### Distance to the site's neighbours and change in volume per atom computed for a set of point defects in crystals that contain tungsten

Each of the 10 point defects in crystals that contain tungsten in the table was calculated with optB88-vdW in CP2K, and the table gives the resulting distance to the site's neighbours and change in volume per atom.

| crystal | crystal structure | defect | mean distance to neighbours (Å) | change in volume (%) |
|---|---|---|---|---|
| TaWSeS3 | P3m1 | 16.7% Sb | 3.028 | 3.8 |
| TaWTeS3 | P3m1 | 16.7% Cl | 2.554 | -0.3 |
| ReWMo2S8 | Pmm2 | 12.5% P | 2.439 | -2.1 |
| TaWMo2Si8 | Pmmm | 6.25% In | 2.763 | 3.0 |
| NbWSe4 | P-6m2 | 25% P | 2.424 | -2.7 |
| WSeS | P3m1 | 8.33% As | 2.562 | -0.3 |
| WS2 | P6_3/mmc | Lu-doped, cell of 24 atoms | 2.549 | 3.2 |
| ReWMo2Se8 | Imm2 | 12.5% P | 2.437 | -3.8 |
| TaWTe2Se2 | P3m1 | Sb-doped, cell of 24 atoms | 2.773 | 1.1 |
| WMoTe2Se2 | Pm | 25% I | 2.913 | 6.3 |

The largest change in volume per atom in the table belongs to WMoTe2Se2 with 25% I (6.3 %), the smallest to ReWMo2Se8 with 12.5% P (-3.8 %). There is a general tendency for a larger distance to the site's neighbours to go with a larger change in volume per atom. The comparison of WSeS with 8.33% As with Lu-doped WS2 runs against the tendency: the distance to the site's neighbours of WSeS with 8.33% As is larger (2.562 Å against 2.549 Å), whereas its change in volume per atom is smaller (-0.3 % against 3.2 %).